# Crystals that contain aluminium and their calculated band gap, density, formation energy and mean nearest-neighbour distance

This table reports calculated band gap, density, formation energy and mean nearest-neighbour distance for 11 crystals that contain aluminium. The calculations were made with AM05 in ABINIT 10.8.3.

\begin{tabular}{lrrrr}
\hline
crystal & band gap (eV) & density (g/cm³) & formation energy (eV/atom) & mean nearest-neighbour distance (Å) \\
\hline
Al3AsP2 (Imm2) & 1.4 & 2.83 & -0.4874 & 2.3859 \\
Al5As2P3 (I-4m2) & 1.4 & 2.92 & -0.4768 & 2.4028 \\
TiAl (R-3m) & 0.0 & 3.80 & -0.1895 & 2.8455 \\
TiAl (WC type) & 0.0 & 3.84 & -0.2563 & 2.8304 \\
TiAl (P4/mmm) & 0.0 & 3.93 & -0.4146 & 2.7970 \\
TiAl (CsCl type) & 0.0 & 3.94 & -0.2788 & 2.7363 \\
NbAl5 (P6\_322) & 0.0 & 3.94 & -0.2093 & 2.7869 \\
Al5Mo (P6\_322) & 0.0 & 4.22 & -0.2411 & 2.7369 \\
NbAl (WC type) & 0.0 & 5.91 & -0.1771 & 2.8487 \\
TaAl (WC type) & 0.0 & 10.30 & -0.1754 & 2.8430 \\
AlW (WC type) & 0.0 & 11.51 & 0.0200 & 2.7441 \\
\hline
\end{tabular}

NbAl has the largest mean nearest-neighbour distance in the table, at 2.8487 Å, while Al3AsP2 has the smallest, at 2.3859 Å. Where one crystal has a larger mean nearest-neighbour distance than another, its band gap is in most cases smaller.